## Crystals that contain molybdenum: elastic constant C11, Poisson's ratio, mean nearest-neighbour distance and Debye temperature

Calculations with UPET 0.3.1 at the PET-MAD-S 1.6 level have now been completed for 14 crystals that contain molybdenum, and the table gives their elastic constant C11, Poisson's ratio, mean nearest-neighbour distance and Debye temperature.

```
crystal     structure  C11 (GPa)  Poisson's ratio  mean nearest-neighbour distance (Å)  elastic Debye temperature (K)
Ga2Mo        P6_3/mmc      183.3           0.3347                               2.4985                            333
Ru2Mo2As3C       P3m1      231.5           0.3156                               2.4007                            378
WMoO6          P4/nmm      290.9           0.2282                               1.8014                            509
NbMo5          P4/mmm      306.2           0.2737                               2.7402                            396
Ta2Mo5         I4/mmm      322.8           0.2729                               2.7416                            365
Al3Mo4         P6/mmm      368.6           0.2247                               2.5646                            550
RhMo3           Pm-3n      393.4           0.2977                               2.5504                            403
MoN           WC type      416.8           0.3099                               2.1818                            546
HfMoC2         P4/mmm      423.4           0.2860                               2.2323                            515
WMoC              R3m      456.1           0.3409                               2.1391                            412
Nb2Mo2CN3        P3m1      468.7           0.2170                               2.1776                            697
NbMoCN           P3m1      482.6           0.2611                               2.1874                            639
W3Mo2N5         P-6m2      498.0           0.3356                               2.1626                            456
W3MoO12        P4/mmm      566.5           0.2732                               1.8946                            593
```

Crystals with a higher elastic constant C11 mostly have a higher Debye temperature as well, though not in every case. Against this trend, WMoC has a higher elastic constant C11 than Al3Mo4 (456.1 GPa and 368.6 GPa), but its Debye temperature of 412 K is lower than the 550 K of Al3Mo4. One more exception appears for RhMo3 and WMoO6. Even though RhMo3 has the higher elastic constant C11, 393.4 GPa versus 290.9 GPa for WMoO6, the Debye temperature of RhMo3 is lower, with 403 K versus 509 K.

Some of these crystals exist only on paper, and calculations like these do not tell whether all of them can be made.